Computed values of maximum shift of a host atom and defect formation energy, point defects in crystals that contain aluminium

The table below lists 10 point defects in crystals that contain aluminium with their maximum shift of a host atom and defect formation energy. All values were calculated with r2SCAN in the unnamed plane-wave code.

| crystal | crystal structure | defect | max. shift of a host atom (Å) | defect formation energy (eV) |
|---|---|---|---|---|
| AlCd2AgTe4 | Pmm2 | Te vacancy (next to 2 Al and 2 Cd), cell of 31 atoms | 0.967 | 3.5 |
| Al4In3As7 | R3m | H interstitial, cell of 43 atoms | 0.566 | 1.7 |
| BaAlGeF | P4/nmm | Cu interstitial, cell of 33 atoms | 0.442 | 1.8 |
| AlNi | CsCl type | N interstitial, cell of 33 atoms | 0.402 | 1.7 |
| MnAl2O4 | spinel | Mn vacancy, cell of 27 atoms | 0.161 | 5.4 |
| Al5Mo | R-3c | Al vacancy (next to 9 Al and 3 Mo), cell of 47 atoms | 0.124 | 1.4 |
| Al6CoNiCu2 | P3m1 | Al vacancy (next to 6 Al, 3 Co and 3 Cu), cell of 29 atoms | 0.116 | 2.9 |
| AlGaO3 | R-3 | Al-on-Ga antisite, cell of 40 atoms | 0.062 | -3.0 |
| TiAl2Ag | P4/mmm | Ag vacancy, cell of 31 atoms | 0.052 | 0.5 |
| Ti3Al2Mo | P-3m1 | Ti-on-Mo antisite, cell of 54 atoms | 0.030 | 0.9 |

Crystals with a larger maximum shift of a host atom mostly have a higher defect formation energy as well. An exception: the H interstitial in Al4In3As7 has a maximum shift of a host atom of 0.566 Å and the Mn vacancy in MnAl2O4 one of 0.161 Å, so the maximum shift of a host atom of the H interstitial in Al4In3As7 is larger. Even so, the defect formation energy of the H interstitial in Al4In3As7 (1.7 eV) is lower than that of the Mn vacancy in MnAl2O4 (5.4 eV). Of all crystals here, the Al-on-Ga antisite in AlGaO3 comes out with the lowest defect formation energy, -3.0 eV. At the other end is the Mn vacancy in MnAl2O4, with 5.4 eV. All defects here are neutral. Their energies refer to atoms exchanged with the pure elements.